### Crystals of space group Fm-3m: band gap, bulk modulus and transverse speed of sound

In this exercise we look at 14 crystals of space group Fm-3m. For each one, the band gap, bulk modulus and transverse speed of sound were calculated with PBEsol, using GPAW.

```
crystal,band gap (eV),bulk modulus (GPa),transverse speed of sound (km/s)
Y6AlGaC2,0.0,83.8,3.7
Y6GaInC2,0.0,84.2,3.5
Li3As,1.2,40.7,3.5
Ba2WMoO6,0.0,189.9,3.4
Ba2ZnTeO6,0.8,132.1,3.0
LiPd7,0.0,182.0,2.3
Cs2CdPbH6,0.0,31.6,1.9
Cs2CdPbF6,3.5,52.3,1.8
Cs2CdPbCl6,2.3,29.6,1.6
Cs2CdPbBr6,1.6,25.2,1.4
Cs2RuCl6,0.0,12.7,1.3
Ba3Sr,0.0,10.2,1.3
In2SnF6,3.1,19.5,1.1
Cs2WI6,0.0,13.2,1.1
```

As a rule, transverse speed of sound and bulk modulus move together in this table. A higher transverse speed of sound tends to come with a higher bulk modulus, though not in every case. A departure from this is found for Li3As and LiPd7. Although the transverse speed of sound of Li3As is higher (3.5 km/s versus 2.3 km/s), its bulk modulus is lower (40.7 GPa versus 182.0 GPa).

Y6AlGaC2 and Ba2WMoO6 also go against the tendency. The transverse speed of sound of Y6AlGaC2 is higher (3.7 km/s versus 3.4 km/s), and still the bulk modulus of Y6AlGaC2, at 83.8 GPa, is lower than that of Ba2WMoO6, at 189.9 GPa. The mean bulk modulus is 27.4 GPa for the 6 crystals that contain caesium and 92.8 GPa for those that do not. The bulk modulus ranges from 10.2 GPa for Ba3Sr up to 189.9 GPa for Ba2WMoO6. A simple case is Cs2CdPbF6 52.3 GPa, Cs2CdPbCl6 29.6 GPa, Cs2CdPbBr6 25.2 GPa. Moving down the group, the bulk modulus decreases at every step. As a rule, PBEsol underestimates band gaps compared with measurement.